The following table gives the outward shift of the neighbours, maximum shift of a host atom and defect formation energy of 16 iron vacancies. The values are results of r2SCAN calculations carried out in VASP.

| crystal | crystal structure | defect | mean outward shift of neighbours (Å) | max. shift of a host atom (Å) | defect formation energy (eV) |
|---|---|---|---|---|---|
| BiFeO3 | R3c | Fe vacancy, cell of 29 atoms | 0.2 | 0.261 | 5.34 |
| NbFeO4 | P2/c | Fe vacancy, cell of 23 atoms | 0.2 | 0.254 | 7.16 |
| Fe3Ni | Cu3Au type | Fe vacancy, cell of 31 atoms | −0.1 | 0.128 | 1.46 |
| Fe | bcc | Fe vacancy, cell of 31 atoms | −0.1 | 0.141 | 1.98 |
| BaAl9Fe2 | P6/mmm | Fe vacancy, cell of 23 atoms | 0.0 | 0.086 | 1.14 |
| Fe2B | I4/mcm | Fe vacancy, cell of 23 atoms | 0.0 | 0.117 | 1.82 |
| NbFeSb | half-Heusler | Fe vacancy, cell of 23 atoms | −0.1 | 0.108 | 2.51 |
| FePdSi4 | R-3m | Fe vacancy, cell of 23 atoms | −0.1 | 0.534 | 1.32 |
| Mg2FeH6 | Fm-3m | Fe vacancy, cell of 35 atoms | −0.1 | 0.138 | 6.85 |
| LaFeSi | P4/nmm | Fe vacancy, cell of 23 atoms | 0.0 | 0.092 | 1.01 |
| Al3Fe2 | I4/mmm | Fe vacancy, cell of 24 atoms | −0.1 | 0.141 | 0.61 |
| FeS2 | Pnnm | Fe vacancy, cell of 23 atoms | 0.1 | 0.085 | 2.88 |
| FeP2 | Pnnm | Fe vacancy, cell of 23 atoms | 0.0 | 0.158 | 2.30 |
| Sr2FeH6 | Fm-3m | Fe vacancy, cell of 35 atoms | 0.4 | 0.408 | 4.57 |
| TaFeSb | half-Heusler | Fe vacancy, cell of 23 atoms | −0.1 | 0.107 | 3.02 |
| ZrFe2 | cubic Laves | Fe vacancy, cell of 23 atoms | 0.0 | 0.021 | 3.05 |

No crystal in the table exceeds the Fe vacancy in FePdSi4 in maximum shift of a host atom (0.534 Å), and none falls below the Fe vacancy in ZrFe2 (0.021 Å). Whether the maximum shift of a host atom is high or low tells little about the defect formation energy of these crystals. Defect energies are for neutral defects, with atoms exchanged with the pure elements.